Table of Poisson's ratio, elastic constant C13, Young's modulus and elastic constant C12 for crystals that contain selenium

For each of 13 crystals that contain selenium, the Poisson's ratio, elastic constant C13, Young's modulus and elastic constant C12 were calculated with PBE in VASP and entered in the table below.

```
crystal     structure  Poisson's ratio  C13 (GPa)  Young's modulus (GPa)  C12 (GPa)
SnPb4Se5       I4/mmm           0.2562      12.26                   69.6         48
GeSnSeS        P4/mmm           0.2532      12.78                   81.3         56
YPbPSe         P4/mmm           0.2530      18.22                   97.2         61
Ge2SnTeSe2       P3m1           0.2342      21.41                   54.6         22
Hg4Te3Se         P3m1           0.3428      22.17                   33.2         30
ScInSe3      P6_3/mmc           0.3865      25.99                   37.1         66
Sc3CuSe2S3      P-62m           0.4616      28.41                   10.4         57
Cd3TeSeS         P3m1           0.3511      29.14                   38.4         33
Zn2CdSe3         P3m1           0.3163      31.99                   56.2         35
Zn2HgTe2Se      I-4m2           0.3147      35.45                   48.5         22
Ge2PbSe3        P-3m1           0.2167      36.84                   90.0         22
Zn2Cd2SeS3       P3m1           0.3312      37.20                   57.7         44
Ni2SeS          P-6m2           0.4519      95.37                   36.4        124
```

Sorting the table by Young's modulus shows the Poisson's ratio decreasing for the most part. A departure from this is found for SnPb4Se5 and Ge2SnTeSe2. Although the Young's modulus of SnPb4Se5 is higher (69.6 GPa versus 54.6 GPa), its Poisson's ratio is higher (0.2562 versus 0.2342). The Young's modulus ranges from 10.4 GPa for Sc3CuSe2S3 to 97.2 GPa for YPbPSe.